# Crystals of space group I-4m2 that contain tin: density and lattice parameter a

For this exercise I calculated the density and lattice parameter a of 8 crystals of space group I-4m2 that contain tin with AM05, running SIESTA, and collected the results in the table below. The formula alone fixes the mean atomic mass, so this column does not depend on the calculations.

| crystal | density (g/cm³) | a (Å) | mean atomic mass (u) |
|---|---|---|---|
| TiSnO4 | 4.9 | 3.864 | 38.4 |
| Ag2PdSnO4 | 8.2 | 4.605 | 63.1 |
| Si2Ge3Sn | 4.5 | 4.066 | 65.5 |
| SiSn | 5.8 | 5.319 | 73.4 |
| SnAs2Te2S2 | 5.6 | 5.769 | 84.0 |
| SnSb2Te2S2 | 5.8 | 5.966 | 97.4 |
| CuAg2Sn | 9.8 | 4.154 | 99.5 |
| SnBi2Te2S2 | 6.9 | 6.064 | 122.3 |

On the whole, lattice parameter a rises with mean atomic mass in this table, though not in every case. Among the exceptions I count CuAg2Sn and SiSn. Here the crystal with the higher mean atomic mass, CuAg2Sn (99.5 u against 73.4 u), has the smaller lattice parameter a (4.154 Å against 5.319 Å). The lattice parameter a ranges from 3.864 Å for TiSnO4 up to 6.064 Å for SnBi2Te2S2.